Maximum atomic spin moment and band gap on the k-point mesh of crystals of space group R32

This page collects calculated maximum atomic spin moment and band gap on the k-point mesh for 8 crystals of space group R32. The calculations were carried out in VASP 6.6.1 at the r2SCAN level. The calculations were done on structures that had previously been relaxed with PBE+U. A gap below 0.1 eV counts as zero. The mean atomic mass column is obtained from the formula alone, not from the calculations.

| crystal | max. spin moment of an atom (μB) | mean atomic mass (u) | gap on the k-point mesh (eV) |
|---|---|---|---|
| NaV3S2O14 | 0.0 | 23.20 | 1.9 |
| YCo3B4O12 | 0.0 | 25.05 | 1.6 |
| Ca7NiIr2O12 | 1.6 | 41.62 | 0.0 |
| Ca6CrCo3O12 | 2.8 | 30.06 | 1.1 |
| Ca7FePt2O12 | 3.6 | 41.75 | 0.5 |
| ScMn3B4O12 | 3.9 | 22.25 | 0.0 |
| Sr7FeIr2O12 | 4.0 | 56.62 | 0.0 |
| Sr6FeNi3O12 | 4.0 | 43.17 | 0.0 |

The mean maximum atomic spin moment is 3.9 μB for the 3 crystals that contain iron and 1.7 μB for all others. When the crystals are compared by band gap on the k-point mesh, those with the larger values are mostly found to have a smaller maximum atomic spin moment. Ca7FePt2O12 and Ca7NiIr2O12 go against this. Although the band gap on the k-point mesh of Ca7FePt2O12 (0.5 eV) is larger than that of Ca7NiIr2O12 (0.0 eV), a larger maximum atomic spin moment is obtained for Ca7FePt2O12: 3.6 μB against 1.6 μB.